Calculated density, Debye temperature and longitudinal speed of sound of crystals that contain vanadium

Using the unnamed code at the PBE level, we obtained the density, Debye temperature and longitudinal speed of sound of 6 crystals that contain vanadium, as listed below.

```
crystal  structure  density (g/cm³)  elastic Debye temperature (K)  longitudinal speed of sound (km/s)
TaV2B6        R-3m            7.651                            871                                 8.7
VO2       fluorite            5.149                            732                                 8.8
VO2         P2_1/c            4.915                            704                                 8.3
HfVN2         Pmmn           10.471                            571                                 6.7
NbVW2           Cm           13.354                            313                                 5.0
HfVSi2        Pmmm            7.728                            364                                 5.3
```

NbVW2 shows the highest density in the set, 13.354 g/cm³, and VO2 (P2_1/c) the lowest, 4.915 g/cm³. A higher density mostly goes together with a lower longitudinal speed of sound.

Exceptions do occur. TaV2B6 has a higher density than VO2 (P2_1/c) (7.651 g/cm³ against 4.915 g/cm³), yet its longitudinal speed of sound is higher (8.7 km/s against 8.3 km/s). TaV2B6 and HfVSi2 have nearly the same density (7.651 g/cm³ and 7.728 g/cm³) but clearly different longitudinal speeds of sound (8.7 km/s and 5.3 km/s). Volumes obtained with PBE are usually slightly larger than measured ones, so the densities come out slightly too low.